# The density and mean nearest-neighbour distance of crystals of space group R-3m

The entries of the following table give the density and mean nearest-neighbour distance of 10 crystals of space group R-3m, as computed with PBE in SIESTA 5.4.2.

| crystal | density (g/cm³) | mean nearest-neighbour distance (Å) |
|---|---|---|
| Al2CS | 3.29 | 2.23 |
| SiSn | 4.33 | 2.59 |
| Zn2Al3GaO8 | 4.81 | 1.95 |
| RbCd4P3 | 5.01 | 2.74 |
| SrZn3O4 | 6.22 | 2.24 |
| Cd2SeS | 6.22 | 2.80 |
| AlAg | 6.57 | 2.82 |
| BaAu4P2 | 10.91 | 2.69 |
| BaAu4Sb2 | 11.12 | 2.92 |
| BaAu4As2 | 11.29 | 2.78 |

The density and the mean nearest-neighbour distance broadly rise together. Where the density is higher, the mean nearest-neighbour distance is usually larger too. Comparing BaAu4P2 with Cd2SeS shows a departure from the tendency: BaAu4P2 has the higher density (10.91 g/cm³ versus 6.22 g/cm³) but the smaller mean nearest-neighbour distance (2.69 Å versus 2.80 Å). A further exception is found in BaAu4As2 and AlAg. With 11.29 g/cm³, BaAu4As2 has a higher density than AlAg, which has 6.57 g/cm³, but the mean nearest-neighbour distance of BaAu4As2, 2.78 Å, is smaller than the 2.82 Å of AlAg.